This table holds mean nearest-neighbour distance and density of 7 crystals of space group I4mm. None of it is measured. I calculated everything with r2SCAN+D3(BJ) in VASP 6.6.1.

```json
[
  {"crystal": "BaIn2AuGe", "mean nearest-neighbour distance (Å)": 2.842, "density (g/cm³)": 8.30},
  {"crystal": "BaAl2AuGe", "mean nearest-neighbour distance (Å)": 2.743, "density (g/cm³)": 6.96},
  {"crystal": "BaAuSi2Ge", "mean nearest-neighbour distance (Å)": 2.707, "density (g/cm³)": 7.30},
  {"crystal": "Hg2ICl", "mean nearest-neighbour distance (Å)": 2.568, "density (g/cm³)": 7.31},
  {"crystal": "CdCu2SnO4", "mean nearest-neighbour distance (Å)": 2.045, "density (g/cm³)": 7.07},
  {"crystal": "HBr", "mean nearest-neighbour distance (Å)": 1.426, "density (g/cm³)": 2.85},
  {"crystal": "HCl", "mean nearest-neighbour distance (Å)": 1.283, "density (g/cm³)": 1.58}
]
```

- Where the density is higher, the mean nearest-neighbour distance is mostly larger as well.
- Compare Hg2ICl and BaAl2AuGe. The density of Hg2ICl is higher (7.31 g/cm³ against 6.96 g/cm³), but its mean nearest-neighbour distance, 2.568 Å, is smaller than that of BaAl2AuGe, 2.743 Å.
- Compare BaAl2AuGe and CdCu2SnO4: density 6.96 g/cm³ and 7.07 g/cm³, nearly equal. Mean nearest-neighbour distance 2.743 Å and 2.045 Å, clearly apart.